Comparing minimum direct gaps among crystals of space group C2/m

For 14 crystals of space group C2/m, the minimum direct gaps were computed with r2SCAN. The program used was Quantum ESPRESSO 7.5. The table summarises the results. Before these calculations were made, the structures were relaxed with PBE. The column of mean atomic masses requires no calculation of this kind, since it is determined by the formula alone.

| crystal | minimum direct gap (eV) | mean atomic mass (u) |
|---|---|---|
| Sc2S3 | 1.9 | 37.22 |
| RbAu3S2 | 1.7 | 123.42 |
| ScAlN2 | 2.2 | 24.99 |
| Y2Cl3 | 1.1 | 56.83 |
| ZrTiO4 | 3.5 | 33.85 |
| Na5LiF6 | 7.2 | 19.66 |
| Si | 0.7 | 28.09 |
| Ba2LaTaO6 | 3.9 | 69.05 |
| Li2AgF3 | 2.8 | 29.79 |
| Sc5AlN6 | 1.1 | 27.98 |
| YScN2 | 1.1 | 40.47 |
| AgAu3S2 | 0.7 | 127.15 |
| Cs2BrCl | 4.9 | 95.29 |
| YSc5N6 | 1.1 | 33.14 |

If we compare mean atomic mass and minimum direct gap, no consistent pattern emerges in this set. It is useful to divide the table into two groups. For the 3 crystals that contain yttrium, the mean minimum direct gap is 1.1 eV. For the other crystals it is 2.8 eV.